**Calculated surface energy, density of states near the Fermi level, work function and mean nearest-neighbour distance of films with (10-10) faces**

The table below lists the surface energy, density of states near the Fermi level, work function and mean nearest-neighbour distance of 8 films with (10-10) faces, all calculated with PBEsol in GPAW.

| crystal | crystal structure | film | surface energy (J/m²) | DOS within 0.2 eV of the Fermi level (states/eV per atom) | work function (eV) | mean nearest-neighbour distance (Å) |
|---|---|---|---|---|---|---|
| ReB2(10-10) | P6_3/mmc | 5.0 Å | 3.4 | 0.36 | 4.735 | 1.864 |
| ScHf2C3(10-10) | P-3m1 | 5.7 Å | 3.9 | 0.77 | 3.883 | 2.115 |
| AlCo(10-10) | R-3m | 3.9 Å | 1.9 | 1.04 | 4.359 | 2.348 |
| Al2Cu(10-10) | CdI2 type | 9.8 Å | 1.2 | 0.36 | 4.197 | 2.484 |
| In3Ni2(10-10) | P-3m1 | 7.5 Å | 1.5 | 0.49 | 4.403 | 2.531 |
| HfAl2(10-10) | P6_3/mmc | 9.0 Å | 1.9 | 0.49 | 3.956 | 2.709 |
| NaLi6Sc(10-10) | R-3m | 5.8 Å | 0.4 | 0.91 | 2.814 | 2.929 |
| Sr(10-10) | hcp | 14.5 Å | 0.4 | 1.41 | 2.581 | 4.131 |

On the whole, the mean nearest-neighbour distance is smaller in crystals whose surface energy is higher, although not in every case. One exception is HfAl2(10-10): its surface energy of 1.9 J/m² is higher than that of Al2Cu(10-10) (1.2 J/m²), but its mean nearest-neighbour distance, 2.709 Å, is larger than the 2.484 Å of Al2Cu(10-10).